**Films with (010) faces: minimum direct gap and electron affinity**

Calculated values of minimum direct gap and electron affinity are given for 14 films with (010) faces. The calculations used PBE in VASP. The geometries used were relaxed with PBEsol in advance.

| crystal | crystal structure | film | minimum direct gap (eV) | electron affinity (eV) |
|---|---|---|---|---|
| BaSr4O5(010) | Immm | 10.4 Å | 2.331 | 1.122 |
| SrSiN2(010) | P2_1/c | 7.3 Å | 1.946 | 1.673 |
| MgGeN2(010) | Pna2_1 | 10.0 Å | 2.181 | 3.278 |
| AlH3(010) | Pnnm | 11.0 Å | 2.968 | 3.356 |
| ZnCdHgTe3(010) | Imm2 | 4.5 Å | 1.570 | 3.538 |
| HfTiO4(010) | P2_12_12 | 5.1 Å | 2.994 | 3.722 |
| GaCuSeS(010) | Cc | 7.7 Å | 1.252 | 3.977 |
| Al2GaAs3(010) | Imm2 | 12.1 Å | 1.567 | 4.168 |
| AlGa2As3(010) | Imm2 | 12.1 Å | 1.323 | 4.179 |
| SiO2(010) | Pna2_1 | 7.1 Å | 3.671 | 4.330 |
| SrSnS3(010) | Pnma | 7.7 Å | 1.112 | 4.358 |
| GaAlAs2(010) | Cm | 10.1 Å | 1.240 | 4.363 |
| Al5InAs6(010) | Cm | 6.1 Å | 0.417 | 5.003 |
| Au2O3(010) | Fdd2 | 9.6 Å | 0.275 | 6.257 |

The largest minimum direct gap belongs to SiO2(010) and the smallest minimum direct gap to Au2O3(010). Where the minimum direct gap is larger, the electron affinity is mostly smaller. Compare SiO2(010) with SrSiN2(010): the minimum direct gap is 3.671 eV against 1.946 eV, so larger for SiO2(010), while the electron affinity of SiO2(010) is larger, 4.330 eV against 1.673 eV. Crystals that contain arsenic (4 in the table) average 1.137 eV in minimum direct gap, and the rest 2.030 eV.